### Table of effective hole mass, formation energy and effective electron mass for crystals that contain cadmium

Here we give the effective hole mass, formation energy and effective electron mass of 12 crystals that contain cadmium. The values come from r2SCAN calculations in VASP. The calculations do not give the mean atomic mass. We obtain it from the formula.

```
crystal,structure,hole mass (mₑ),mean atomic mass (u),formation energy (eV/atom),electron mass (mₑ)
Sr2CdSi2O7,P-42_1m,2.6,38.0,-2.95,0.5
MgZn2CdSi2O8,C2/m,1.1,32.3,-2.32,0.3
Mg2Zn3Cd3O8,Pm,0.6,44.4,-1.76,0.2
Mg6CdTe4Se3,R3m,0.4,71.8,-1.13,0.2
AlCdS2Cl,P2/m,0.9,47.8,-0.93,0.3
AlCd2CuSe4,I-4,0.4,78.9,-0.75,0.1
Zn3CdTeSe3,R3m,0.3,84.1,-0.73,0.1
ZnCd3TeSe2S,Cm,0.3,90.0,-0.71,0.1
MgCd2Hg3S6,P3m1,0.3,86.9,-0.63,0.1
Li2CdGeTe4,I-42m,0.4,88.7,-0.62,0.3
ZnCd2HgTe4,P3m1,0.2,125.1,-0.45,0.1
Cd2Si2Sb3As,C2,0.1,90.1,-0.03,0.1
```

The effective hole mass is largest for Sr2CdSi2O7 (2.6 mₑ) and smallest for Cd2Si2Sb3As (0.1 mₑ). The effective hole mass and the mean atomic mass tend to move in opposite ways. A larger effective hole mass usually comes with a lower mean atomic mass.

Among the departures from this tendency is Li2CdGeTe4. Its effective hole mass of 0.4 mₑ exceeds the 0.3 mₑ of Zn3CdTeSe3, whereas its mean atomic mass (88.7 u) is higher than the 84.1 u found for Zn3CdTeSe3. Group the crystals that contain oxygen. There are 3 of them, with a mean effective hole mass of 1.4 mₑ. The others average 0.4 mₑ.